# Net spin moments per atom for a set of crystals that contain aluminium

Calculations with PBE in SIESTA 5.4.2 were carried out for 7 crystals that contain aluminium. The table gives the resulting net spin moments per atom. The crystal structures were relaxed beforehand with LDA. The mean atomic mass is not a product of the calculations. It is fixed by the chemical formula.

| crystal | structure | net moment per atom (μB) | mean atomic mass (u) |
|---|---|---|---|
| TaMnAlRu | F-43m | 0.227 | 91 |
| TiAlO3 | R3c | 0.200 | 25 |
| Al2GaNi9 | P4/mmm | 0.182 | 54 |
| TaMnAlPt | F-43m | 0.175 | 114 |
| AlCo6W | P4/mmm | 0.136 | 71 |
| AlCo6Mo | P4/mmm | 0.118 | 60 |
| Ta3AlCo8 | P3m1 | 0.072 | 87 |

The largest net spin moment per atom in the table belongs to TaMnAlRu, at 0.227 μB. The smallest belongs to Ta3AlCo8, at 0.072 μB. Within this set, the mean atomic mass shows no evident dependence on the net spin moment per atom. Taking the 3 crystals that contain cobalt as a group gives a mean net spin moment per atom of 0.109 μB, compared with 0.196 μB for the rest of the table.